Using GPAW with PBE0@PBE, we computed the band gap, electron affinity and ionisation energy of 7 sheets that contain selenium. The table gives the values. All calculations started from structures that had been relaxed with PBE+D3(BJ).

| crystal | form | band gap (eV) | electron affinity (eV) | ionisation energy (eV) |
|---|---|---|---|---|
| Zr3Se2S4 | 2 layers | 2.16 | 4.6 | 6.7 |
| HfSeS | turned 180°, S over S | 2.13 | 4.4 | 6.5 |
| ZrHf2Se6 | 2 layers | 1.81 | 4.4 | 6.2 |
| CdSbSe3 | single layer | 2.30 | 4.3 | 6.6 |
| Bi2TeSe2 | turned 180°, Se over Bi | 1.77 | 4.3 | 6.1 |
| As2Se3 | 2 layers | 1.80 | 4.0 | 5.8 |
| W2Se3S | 2 layers | 2.33 | 3.0 | 5.3 |

In this table, the ionisation energy and the band gap showed no clear relation to each other. We split the table into the 3 crystals that contain sulfur and the rest. Their mean band gaps were 2.21 eV and 1.92 eV. Of the crystals in the table, W2Se3S had the largest band gap (2.33 eV) and Bi2TeSe2 the smallest band gap (1.77 eV).